For 10 crystals that contain magnesium, we calculated the effective electron mass, band gap and effective hole mass with vdW-DF-C09 as implemented in SIESTA. The geometries come from an earlier relaxation with PBEsol. The mean atomic mass in the table is not a result of the calculations. It follows directly from the chemical formula.

| crystal | structure | electron mass (mₑ) | band gap (eV) | hole mass (mₑ) | mean atomic mass (u) |
|---|---|---|---|---|---|
| MgTe | wurtzite | 0.2 | 2.6 | 0.46 | 76 |
| MgSe | wurtzite | 0.2 | 2.8 | 0.51 | 52 |
| Mg2TeSe | Cm | 0.2 | 2.2 | 0.56 | 64 |
| Mg4Te3Se | Cm | 0.2 | 2.2 | 0.52 | 70 |
| MgZnSn2O6 | R3 | 0.2 | 2.0 | 2.06 | 42 |
| Mg2GeSe2O2 | Cm | 0.3 | 0.6 | 1.23 | 44 |
| Mg2GeSnO6 | R3 | 0.3 | 3.1 | 1.89 | 34 |
| Ca2MgP2H4O10 | P-1 | 0.5 | 5.6 | 2.89 | 17 |
| LaLuMgSe4 | I4mm | 0.6 | 1.1 | 0.60 | 93 |
| MgGeO2 | P3m1 | 0.8 | 0.8 | 2.70 | 32 |

The mean atomic mass mostly decreases as the effective hole mass increases, so a larger effective hole mass usually means a lower mean atomic mass. The tendency does not hold for LaLuMgSe4 and MgSe. Although LaLuMgSe4 has a larger effective hole mass, 0.60 mₑ compared with 0.51 mₑ, its mean atomic mass of 93 u is higher than the 52 u of MgSe. For the 5 crystals that contain oxygen, the mean effective hole mass is 2.15 mₑ. The remaining crystals average 0.53 mₑ.